The table lists the band gaps of 8 crystals of space group Fm-3m, calculated with r2SCAN in GPAW 26.7.0. The mean atomic mass follows from the formula alone and does not come from the calculations.

\begin{tabular}{lrr}
\hline
crystal & mean atomic mass (u) & band gap (eV) \\
\hline
LiAg7 & 95.3 & 0.00 \\
Rb2AgBiBr6 & 96.7 & 1.60 \\
Au3Ge & 165.9 & 0.00 \\
Rb2GeF6 & 39.7 & 7.22 \\
Fe7Ru & 61.5 & 0.00 \\
Rb2SnF6 & 44.8 & 6.58 \\
KLaHf2O6 & 63.1 & 3.29 \\
Rb2SiF6 & 34.8 & 8.25 \\
\hline
\end{tabular}

The band gap decreases steadily along the series Rb2SiF6 8.25 eV, Rb2GeF6 7.22 eV, Rb2SnF6 6.58 eV, in which a single element moves down its group. The band gap mostly decreases as the mean atomic mass increases, so a higher mean atomic mass usually means a smaller band gap. Rb2AgBiBr6 and Fe7Ru run against this tendency. Rb2AgBiBr6 has the higher mean atomic mass of the two (96.7 u against 61.5 u), yet its band gap is larger (1.60 eV against 0.00 eV). The 3 crystals that contain fluorine have a mean band gap of 7.35 eV, compared with 0.98 eV for the others.